Each row is one of 9 crystals of four elements. The columns give static permittivity, minimum optical phonon frequency and Poisson's ratio. Every value was calculated with PBEsol, using the unnamed plane-wave code.

| crystal | structure | static relative permittivity | min. optical phonon at Γ (cm⁻¹) | Poisson's ratio |
|---|---|---|---|---|
| SiBPN4 | R3 | 6.75 | 190.1 | 0.3202 |
| Li2ZnSiS4 | Pmn2_1 | 7.38 | 72.1 | 0.3198 |
| Mg4CdSe2S3 | R3m | 7.52 | 34.2 | 0.3609 |
| YScSi2O7 | C2 | 10.19 | 124.8 | 0.3138 |
| In2SiGeO7 | Cm | 10.97 | 103.9 | 0.3267 |
| MgCdSi2P4 | I-4 | 12.27 | 82.5 | 0.3021 |
| KMgScN2 | P-4m2 | 12.45 | 52.5 | 0.2996 |
| Sr2SiGeO6 | Fm-3m | 20.51 | 114.4 | 0.2120 |
| ZrTiZn2O6 | R3 | 37.91 | 102.7 | 0.3330 |

Knowing the Poisson's ratio of a crystal here says little about its minimum optical phonon frequency. Compare SiBPN4 and Li2ZnSiS4. Their Poisson's ratios are 0.3202 and 0.3198, nearly equal. Their minimum optical phonon frequencies are 190.1 cm⁻¹ and 72.1 cm⁻¹, clearly apart. No crystal here exceeds SiBPN4 in minimum optical phonon frequency, at 190.1 cm⁻¹. None falls below Mg4CdSe2S3, at 34.2 cm⁻¹. The 3 crystals that contain magnesium have a mean minimum optical phonon frequency of 56.4 cm⁻¹. The others average 118.0 cm⁻¹.